**Results for crystals of space group P31m that contain carbon: calculated mean nearest-neighbour distance, formation energy, density and lattice parameter c**

For each of 8 crystals of space group P31m that contain carbon, the mean nearest-neighbour distance, formation energy, density and lattice parameter c given in the table were obtained from r2SCAN calculations carried out with VASP.

<table>
<tr><th>crystal</th><th>mean nearest-neighbour distance (Å)</th><th>formation energy (eV/atom)</th><th>density (g/cm³)</th><th>c (Å)</th></tr>
<tr><td>TiW3Si2C6</td><td>1.949</td><td>0.214</td><td>8.3</td><td>5.441</td></tr>
<tr><td>Nb5SiC6</td><td>2.030</td><td>-0.353</td><td>6.2</td><td>4.476</td></tr>
<tr><td>Ta2WMo3C3N3</td><td>2.172</td><td>-0.476</td><td>12.2</td><td>5.553</td></tr>
<tr><td>NbV5C3</td><td>2.022</td><td>-0.566</td><td>6.2</td><td>4.602</td></tr>
<tr><td>Ti5SiC6</td><td>2.004</td><td>-0.580</td><td>4.0</td><td>4.320</td></tr>
<tr><td>TaNbC</td><td>2.182</td><td>-0.640</td><td>11.4</td><td>4.929</td></tr>
<tr><td>Ta5NbC3</td><td>2.189</td><td>-0.707</td><td>13.7</td><td>4.949</td></tr>
<tr><td>TaNb5C3N3</td><td>2.206</td><td>-0.997</td><td>9.2</td><td>5.488</td></tr>
</table>

Of all entries, Ta2WMo3C3N3 has the largest lattice parameter c and Ti5SiC6 the smallest lattice parameter c, at 5.553 Å and 4.320 Å respectively. Crystals with a larger lattice parameter c tend to have a higher density as well, although the trend is not without exceptions. TiW3Si2C6 and TaNbC go against this tendency. TiW3Si2C6 has the larger lattice parameter c of the two (5.441 Å against 4.929 Å). Yet its density is lower: 8.3 g/cm³ against 11.4 g/cm³. Of the crystals in the table, 4 contain tantalum. Their lattice parameter c averages 5.230 Å, against 4.710 Å for the others.